We calculated the band gap and effective electron mass of 17 crystals that contain nitrogen. The method was LDA, and the program was VASP 6.6.1. The results are in the table.

```
crystal     structure  band gap (eV)  electron mass (mₑ)
Sc3In2N5         Immm            0.9                0.28
ScGa2N3         I-4m2            2.0                0.26
YAlGa2N4           Pm            1.7                0.23
Sc3Al2InN6       C2/m            1.2                0.44
YAlN2        I4_1/amd            1.0                0.32
GaBN2           P-62m            2.1                0.35
Si2Ge3SnN8         Pm            2.4                0.34
AlBN2            R-3m            2.9                0.45
ScInN2           Pmmn            1.7                0.66
RbKH4N2            Pm            2.1                0.39
KNaH4N2            Pm            1.9                0.40
YScIn2N4         P4mm            0.4                0.27
YGaN2        I4_1/amd            1.5                0.41
GaN          wurtzite            2.1                0.19
Li2SN2O5           C2            1.2                1.58
Al3B5N8          Pmm2            2.5                0.65
ScInN2       I4_1/amd            1.7                0.33
```

Li2SN2O5 had the largest effective electron mass in the table, 1.58 mₑ. GaN had the smallest, 0.19 mₑ. No clear pattern connected effective electron mass with band gap among these crystals. LDA tends to give band gaps that are smaller than measured.